## Surface energy, ionisation energy, band gap and electron affinity of films with (010) faces

The surface energy, ionisation energy, band gap and electron affinity were calculated for 18 films with (010) faces. The method is PBEsol. The program is SIESTA.

```
crystal,crystal structure,film,surface energy (J/m²),ionisation energy (eV),band gap (eV),electron affinity (eV)
ZrO2(010),Pnma,4.0 Å,0.6,7.15,4.74,2.413
Na2SO4(010),Fddd,12.2 Å,0.5,6.20,4.49,1.702
PbF2(010),Pnma,9.6 Å,0.5,5.93,3.96,1.967
Li2TaNbO6(010),Amm2,13.1 Å,0.3,7.60,3.27,4.330
Ba2LaNbO6(010),C2/m,12.1 Å,1.1,4.70,2.98,1.726
AlAsN2O(010),Cc,8.7 Å,1.6,6.34,2.07,4.275
Na2In3AgS6(010),C2/m,11.3 Å,0.6,5.23,1.95,3.276
Mg2ZnHgSe4(010),Cm,10.5 Å,0.4,5.86,1.90,3.958
MgSnO2(010),P2_1/m,7.1 Å,0.8,4.48,1.67,2.806
B4PN3(010),Cm,5.2 Å,1.1,5.61,1.34,4.269
YScInN3(010),Imm2,9.4 Å,1.1,3.73,1.17,2.567
Al5InP6(010),Cm,11.7 Å,1.0,5.55,1.12,4.433
Al3InAs4(010),Cm,6.1 Å,0.7,5.29,0.95,4.342
Ge3Te2S(010),Cm,8.1 Å,0.4,4.74,0.75,3.995
YSc2InN4(010),C2/m,8.2 Å,2.5,3.25,0.69,2.559
Mg3ZnO4(010),C2/m,4.5 Å,2.5,3.98,0.69,3.292
Si3Ge3SnC(010),Cm,3.8 Å,0.9,4.87,0.65,4.213
ScAlN2(010),C2/m,4.5 Å,3.4,3.62,0.32,3.301
```

The ionisation energy and the band gap tend to rise together. A higher ionisation energy mostly goes with a larger band gap. Compare B4PN3(010) and Ba2LaNbO6(010). B4PN3(010) has a higher ionisation energy, 5.61 eV against 4.70 eV. Yet its band gap is smaller, 1.34 eV against 2.98 eV. Ba2LaNbO6(010) and Ge3Te2S(010) are close in ionisation energy (4.70 eV and 4.74 eV). They are far apart in band gap (2.98 eV and 0.75 eV).